### Minimum direct gaps in crystals that contain tin

The following table contains calculated minimum direct gaps for 8 crystals that contain tin. The calculations used LDA (VWN) as implemented in FLEUR. Structural relaxation preceded these calculations and was performed with PBEsol. The mean atomic mass is determined by the formula and requires no calculation.

| crystal | structure | minimum direct gap (eV) | mean atomic mass (u) |
|---|---|---|---|
| SnSiO4 | I4_1/a | 2.06 | 35 |
| SrTi2SnO6 | P4/mmm | 1.62 | 40 |
| Ge2SnO6 | C2 | 2.54 | 40 |
| SnO2 | I4_1/amd | 1.80 | 50 |
| Sr2SnPbO6 | I4/m | 0.92 | 60 |
| ZrHfSn2O6 | P4/mmm | 1.72 | 60 |
| SnC | P6_3mc | 0.91 | 65 |
| CdSnTeS | P3m1 | 0.76 | 98 |

Ge2SnO6 has the largest minimum direct gap in the table, 2.54 eV. The smallest value, 0.76 eV, belongs to CdSnTeS. The mean atomic mass tends to fall as the minimum direct gap rises across the table. SnO2 departs from this tendency: its minimum direct gap is larger than that of SrTi2SnO6 (1.80 eV against 1.62 eV), yet its mean atomic mass is higher (50 u against 40 u).